Here you will find 11 films that contain silicon, each with its band gap and electron affinity as calculated in CP2K at the PBE level.

```
crystal             crystal structure              film  band gap (eV)  electron affinity (eV)
TiSiC2(11-20)                    P3m1             8.1 Å          1.009                     3.3
Si3Ge2Sn2C3(11-20)                R3m             3.6 Å          0.741                     4.2
Si2Sn(100)                       C2/m  12.3 Å, H-capped          0.670                     3.8
Si2Ge2SnC(010)                     Cm             3.7 Å          0.737                     3.9
TiSiO4(010)                      Cmmm             9.6 Å          0.529                     7.0
MgSiO3(100)                      C2/m            18.8 Å          4.359                     3.5
Si2Ge3Sn(100)                   I-4m2   4.1 Å, H-capped          1.397                     3.0
SiO2(100)                    P4_12_12             5.1 Å          5.556                     3.0
Si2Ge(100)                      I-4m2   5.9 Å, H-capped          1.506                     3.3
SiGe(10-10)                  wurtzite  10.3 Å, H-capped          0.918                     3.6
Si3Sn(11-20)                      R3m   4.1 Å, H-capped          2.166                     3.0
```

The band gap ranges from 0.529 eV for TiSiO4(010) up to 5.556 eV for SiO2(100). Crystals with a larger band gap mostly have a smaller electron affinity. It does not hold for MgSiO3(100) and Si2Ge3Sn(100). Here the crystal with the larger band gap, MgSiO3(100) (4.359 eV against 1.397 eV), is also the one whose electron affinity is larger (3.5 eV against 3.0 eV). Splitting the table helps here: 3 crystals contain oxygen, with a mean band gap of 3.481 eV, against 1.143 eV for the others.